Computed elastic constant C12, longitudinal speed of sound and shear modulus for a set of crystals that contain silicon

This table summarises the elastic constant C12, longitudinal speed of sound and shear modulus of 8 crystals that contain silicon. Each value comes from a PET-OMAD-S calculation run in UPET 0.3.1.

\begin{tabular}{lrrrr}
\hline
crystal & structure & C12 (GPa) & longitudinal speed of sound (km/s) & shear modulus (GPa) \\
\hline
ZrFe2Si2 & I4/mmm & 116.77 & 6.76 & 83 \\
TiMoSi2 & P-6m2 & 115.93 & 6.58 & 66 \\
Pd2Pt2SiGe3 & I4mm & 70.15 & 4.26 & 42 \\
Si2GeSnC2 & I-4m2 & 64.96 & 6.67 & 71 \\
LuCu2Si2 & I4/mmm & 61.09 & 4.95 & 59 \\
Si5Sn & P3m1 & 49.15 & 6.24 & 38 \\
BaZn2Si2 & I4/mmm & 35.74 & 4.82 & 45 \\
SiGe2 & I4\_1/amd & 27.22 & 5.40 & 43 \\
\hline
\end{tabular}

Crystals with a higher longitudinal speed of sound generally have a higher shear modulus as well, although the trend is not without exceptions. For Si5Sn and BaZn2Si2 the pattern is reversed: Si5Sn has the higher longitudinal speed of sound (6.24 km/s vs 4.82 km/s) but the lower shear modulus (38 GPa vs 45 GPa). Of the crystals listed, ZrFe2Si2 has the highest shear modulus (83 GPa) and Si5Sn the lowest (38 GPa).